Results for crystals that contain zinc: density, bulk modulus and transverse speed of sound

I have now computed density, bulk modulus and transverse speed of sound for 10 crystals that contain zinc with SevenNet-0, running SevenNet, and the results are collected in the following table.

```
crystal,density (g/cm³),bulk modulus (GPa),transverse speed of sound (km/s)
ZnHgSe2 (P3m1),6.5,47,1.480
ZnCd2HgS4 (P1),5.2,54,1.804
MgZn2CdSe4 (Cm),4.7,50,1.967
Zn2InAgS4 (I-42m),4.4,60,2.155
TaZn2N3 (C2/m),9.3,191,2.365
LiZnF3 (Pnma),4.0,73,2.780
Zn2Ga2O5 (P6_3/mmc),5.7,156,2.827
Mg3Zn4CdO8 (Pm),4.6,120,2.902
ZrZnO3 (R3c),5.6,165,3.288
Zn2Al3GaO8 (R-3m),4.8,182,4.132
```

The bulk modulus ranges from 47 GPa for ZnHgSe2 to 191 GPa for TaZn2N3. On the whole, a higher transverse speed of sound is mostly found in the crystals whose bulk modulus is higher. I note an exception in TaZn2N3 compared with Mg3Zn4CdO8: its bulk modulus is higher (191 GPa versus 120 GPa), while its transverse speed of sound is lower (2.365 km/s versus 2.902 km/s). Some of these crystals exist only on paper, and calculations of this kind cannot show whether each of them can be made.